**On the minimum direct gaps of crystals of three elements**

For 6 crystals of three elements, the minimum direct gaps were calculated with SG4 using VASP, and the results are given in the following table. Relaxation of the crystal structures had been carried out beforehand with r2SCAN. No calculation was needed for the mean atomic mass, which was derived from the formula of each crystal.

| crystal | minimum direct gap (eV) | mean atomic mass (u) |
|---|---|---|
| ZnMoN2 (P6_3/mmc) | 1.52 | 47.34 |
| SrTiO3 (R3c) | 2.03 | 36.70 |
| CdTiO3 (R3c) | 2.49 | 41.65 |
| CaTiO3 (R3c) | 2.89 | 27.19 |
| MgTiO3 (R3c) | 3.61 | 24.03 |
| Ca2SF2 (P-3m1) | 3.67 | 30.04 |

No crystal in the table exceeded Ca2SF2 in minimum direct gap (3.67 eV), and none fell below ZnMoN2 (1.52 eV). The table showed a tendency for the minimum direct gap to be smaller in crystals where the mean atomic mass was higher. One exception was CdTiO3, whose mean atomic mass of 41.65 u was higher than the 36.70 u of SrTiO3, while its minimum direct gap, 2.49 eV, was larger than that of SrTiO3, 2.03 eV.